For 16 crystals of space group R-3m, the mean nearest-neighbour distance and formation energy were computed at the PBE+D3(BJ) level in GPAW and are listed here.

```
crystal    mean nearest-neighbour distance (Å)  formation energy (eV/atom)
Bi2TeSe2                                 2.946                       -0.31
CdCl2                                    2.648                       -1.21
Nb3Br8                                   2.619                       -1.17
In2Te3                                   2.942                       -0.25
NiO2                                     1.880                       -0.67
Sr2N                                     2.596                       -0.60
Bi3SbSe6                                 2.866                       -0.36
Bi2Te2Se                                 3.054                       -0.30
Rb2Sn2O3                                 2.351                       -1.49
Bi3SbTe6                                 3.067                       -0.20
Ta2W2O11                                 1.822                       -2.44
Ta2Mo2O11                                1.808                       -2.37
In2Se3                                   2.716                       -0.50
Cd2I3Cl                                  2.872                       -0.95
MoS2                                     2.417                       -0.76
In2S3                                    2.579                       -0.67
```

The formation energy was highest for Bi3SbTe6 (-0.20 eV/atom) and lowest for Ta2W2O11 (-2.44 eV/atom). As a tendency, a higher formation energy went with a larger mean nearest-neighbour distance in this table. NiO2 and CdCl2 went against the tendency. The formation energy was higher for NiO2 (-0.67 eV/atom) than for CdCl2 (-1.21 eV/atom), while the mean nearest-neighbour distance of NiO2 (1.880 Å) was smaller than that of CdCl2 (2.648 Å). We saw the same kind of deviation for Sr2N and Cd2I3Cl. Here Sr2N showed the higher formation energy (-0.60 eV/atom, compared with -0.95 eV/atom for Cd2I3Cl), but the mean nearest-neighbour distance computed for Sr2N, 2.596 Å, was smaller than the 2.872 Å computed for Cd2I3Cl. The mean formation energy was -1.74 eV/atom among the 4 crystals that contain oxygen and -0.61 eV/atom among the rest. Replacing one element by heavier members of its group gave the series In2S3 -0.67 eV/atom, In2Se3 -0.50 eV/atom, In2Te3 -0.25 eV/atom. The formation energy increased at each step.